# Table of mean nearest-neighbour distance, density of states near the Fermi level and work function for films with (10-10) faces that contain carbon

Calculated values of mean nearest-neighbour distance, density of states near the Fermi level and work function are tabulated for 11 films with (10-10) faces that contain carbon. The method is PBE and the program CP2K.

| crystal | crystal structure | film | mean nearest-neighbour distance (Å) | DOS within 0.2 eV of the Fermi level (states/eV per atom) | work function (eV) |
|---|---|---|---|---|---|
| Ta2Nb4C3(10-10) | – | 8 Å, Ta at the surface | 2.14 | 0.93 | 3.688 |
| V2C(10-10) | – | 10 Å, V at the surface | 1.99 | 0.83 | 2.996 |
| Nb4Mo2C3(10-10) | – | 8 Å, Mo at the surface | 2.13 | 0.83 | 3.785 |
| Mo3AsC2(10-10) | – | 8 Å, As at the surface | 2.21 | 0.74 | 4.948 |
| NbV3C2(10-10) | – | 10 Å, Nb at the surface | 2.02 | 0.73 | 3.216 |
| TaV3C2(10-10) | – | 10 Å, Ta at the surface | 2.02 | 0.73 | 3.722 |
| Mo3PC2(10-10) | – | 8 Å, P at the surface | 2.19 | 0.66 | 5.156 |
| Ta4W2C3(10-10) | – | 8 Å, W at the surface | 2.12 | 0.63 | 4.030 |
| Ta3Mo3C2N4(10-10) | – | 8 Å, C at the surface | 2.13 | 0.44 | 4.759 |
| MoC(10-10) | NiAs type | 7.5 Å | 2.14 | 0.43 | 4.658 |
| HfTa2C3(10-10) | P-3m1 | 8.3 Å | 2.08 | 0.33 | 4.524 |

The mean nearest-neighbour distance and the work function tend to rise together. The tendency does not hold for Ta2Nb4C3(10-10) and HfTa2C3(10-10). Although Ta2Nb4C3(10-10) has the larger mean nearest-neighbour distance of the two (2.14 Å, 2.08 Å), its work function of 3.688 eV is smaller than the 4.524 eV of HfTa2C3(10-10). Of all the entries, Mo3AsC2(10-10) has the largest mean nearest-neighbour distance, at 2.21 Å. The smallest is that of V2C(10-10), at 1.99 Å.